### Calculated density of states near the Fermi level and work function of films that contain magnesium

Calculated values (LDA, CP2K) of the density of states near the Fermi level and work function are listed for 6 films that contain magnesium. Structures: relaxed with r2SCAN before these calculations.

```
crystal	crystal structure	film	DOS within 0.2 eV of the Fermi level (states/eV per atom)	work function (eV)
MgSc2N(10-10)	P6_3/mmc	8.3 Å	0.95	3.1
MgSc2Ga2(100)	P4/mbm	10.8 Å	0.93	3.7
MgZn2(001)	C2/c	7.2 Å	0.30	4.0
MgGa3Ni4(10-10)	R-3m	5.9 Å	0.60	4.3
MgAg3(111)	Cu3Au type	7.1 Å	0.46	4.6
MgAlB4(100)	Immm	4.6 Å	0.36	4.9
```

The work function tends to be smaller where the density of states near the Fermi level is higher. Counterexample: MgAg3(111) and MgZn2(001). Density of states near the Fermi level: 0.46 states/eV per atom and 0.30 states/eV per atom. Work function: 4.6 eV and 4.0 eV. So MgAg3(111) has the higher density of states near the Fermi level and yet the larger work function. The highest density of states near the Fermi level belongs to MgSc2N(10-10), at 0.95 states/eV per atom. The lowest belongs to MgZn2(001), at 0.30 states/eV per atom.